### Crystals of space group Amm2 that contain fluorine: volume per atom, net spin moment per atom and formation energy

For 13 crystals of space group Amm2 that contain fluorine, the volume per atom, net spin moment per atom and formation energy were calculated with PBE+U in VASP. The values are given below.

```
crystal,volume per atom (Å³),net moment per atom (μB),formation energy (eV/atom)
Rb4FeCu3F12,15.2,0.2,-2.479
Na4FeCu3F12,13.5,0.2,-2.382
Rb4Mn3CuF12,15.6,0.2,-2.856
KMn4Ag3F12,14.4,0.0,-2.450
K4FeCu3F12,14.3,0.2,-2.496
Rb4MnCu3F12,14.7,0.2,-2.516
V4Mn2O9F3,10.8,0.7,-2.524
RbCoF4,16.5,0.2,-2.537
K3Li2VF9,15.1,0.1,-2.978
V3MnO6F2,10.9,0.7,-2.548
Mn6O11F,10.0,1.1,-1.864
Mn6OF11,13.4,1.1,-2.849
V9CrO15F5,11.0,0.5,-2.635
```

Where the net spin moment per atom is larger, the volume per atom is mostly smaller. Against the tendency, the volume per atom of RbCoF4 is larger than that of KMn4Ag3F12 (16.5 Å³ against 14.4 Å³), although RbCoF4 has the larger net spin moment per atom (0.2 μB against 0.0 μB).